The table lists the calculated density, formation energy and volume per atom of 14 crystals of space group P3m1 that contain tellurium, obtained with MACE-MPA-0 in MACE. Mean atomic masses derive from the formulas, not from the calculations.

```
crystal        density (g/cm³)  formation energy (eV/atom)  mean atomic mass (u)  volume per atom (Å³)
Mg4TeS3                   2.57                     -1.2467                 40.12                  25.9
Mg6Te5Se                  3.59                     -0.9499                 71.90                  33.2
Sr3GeTe                   4.12                     -0.8345                 92.62                  37.4
Mg5HgTe6                  4.30                     -0.7828                 90.64                  35.0
Mg2Zn3CdTe6               4.77                     -0.6181                 93.56                  32.6
Mg8Hg4Te7Se4S             4.77                     -0.7291                 93.25                  32.4
Mn5HgTe6                  5.05                     -0.1413                103.41                  34.0
TiTeO                     5.39                     -1.7730                 63.82                  19.7
Cd5HgTe3S3                5.43                     -0.4483                103.47                  31.6
Ge2SnTeSe2                5.66                     -0.2471                 91.59                  26.9
Cd5HgTe6                  5.73                     -0.4424                127.35                  36.9
ZnPbTeSe                  5.85                     -0.4022                119.79                  34.0
HgCdTe2                   6.40                     -0.3398                142.05                  36.9
Hg6TeSe2S3                7.30                     -0.1543                132.11                  30.0
```

In most cases the mean atomic mass is higher where the density is higher. TiTeO departs from this: its density is higher than that of Sr3GeTe (5.39 g/cm³ against 4.12 g/cm³), yet its mean atomic mass is lower (63.82 u against 92.62 u). In Sr3GeTe the volume per atom is 37.4 Å³, against 19.7 Å³ in TiTeO. This difference makes Sr3GeTe less dense than TiTeO, even though its atoms are heavier. A second deviation occurs between Ge2SnTeSe2 and Mg2Zn3CdTe6, where the higher density belongs to Ge2SnTeSe2 (5.66 g/cm³ against 4.77 g/cm³) but the mean atomic mass of Ge2SnTeSe2, 91.59 u, is lower than that of Mg2Zn3CdTe6, 93.56 u. More room per atom, 32.6 Å³ in Mg2Zn3CdTe6 against 26.9 Å³ in Ge2SnTeSe2, accounts for the lower density of Mg2Zn3CdTe6, despite its heavier atoms. Among these crystals the density is highest for Hg6TeSe2S3 (7.30 g/cm³) and lowest for Mg4TeS3 (2.57 g/cm³).